Calculated band gap, extinction coefficient at 193 nm and onset of strong absorption of crystals that contain sodium

The table lists the band gap, extinction coefficient at 193 nm and onset of strong absorption of 6 crystals that contain sodium, calculated with PBEsol in GPAW 26.7.0. The mean atomic mass requires no calculation, since the formula alone fixes it.

\begin{tabular}{lrrrrr}
\hline
crystal & structure & band gap (eV) & extinction coefficient at 193 nm & onset of absorption above 10 per μm (eV) & mean atomic mass (u) \\
\hline
KNa3H4S4 & P1 & 2.991 & 0.9 & 5.04 & 20.03 \\
NaAlAgBS4 & I-4 & 2.228 & 1.7 & 3.04 & 37.11 \\
NaHS & Pmc2\_1 & 3.024 & 0.9 & 5.05 & 18.69 \\
K3NaH4S4 & P1 & 2.999 & 0.9 & 4.97 & 22.71 \\
NaCdF3 & cubic perovskite & 2.407 & 0.5 & 4.75 & 38.48 \\
Na2AlBS4 & I-4 & 3.629 & 2.1 & 4.20 & 26.50 \\
\hline
\end{tabular}

Crystals with a higher mean atomic mass tend to have a lower onset of strong absorption. One departure from this trend concerns NaCdF3 and NaAlAgBS4. Although the mean atomic mass of NaCdF3 is higher (38.48 u versus 37.11 u), its onset of strong absorption is higher (4.75 eV versus 3.04 eV). Of the crystals listed, 3 contain hydrogen. Their onset of strong absorption averages 5.02 eV, that of the others 4.00 eV.